Below are calculated values of band gap and effective electron mass for 10 single layers. All calculations used r2SCAN+rVV10 in VASP 6.6.1. Structural relaxation was done separately, with r2SCAN+D3(BJ), prior to these calculations.

| crystal | band gap (eV) | electron mass (mₑ) |
|---|---|---|
| SbPO4 | 4.998 | 2.1 |
| Hf2Sn2Se5S3 | 1.208 | 0.6 |
| AgSbP2Se6 | 1.615 | 0.5 |
| AgBiCl2O | 1.349 | 0.5 |
| WMo3S8 | 1.808 | 0.4 |
| Hf2Se3S | 0.997 | 0.4 |
| CrGeTe3 | 0.682 | 0.3 |
| WS2 | 1.969 | 0.3 |
| In4Se3S | 2.072 | 0.2 |
| In2TeSe | 1.801 | 0.2 |

No clear relation between the effective electron mass and the band gap is apparent in these data.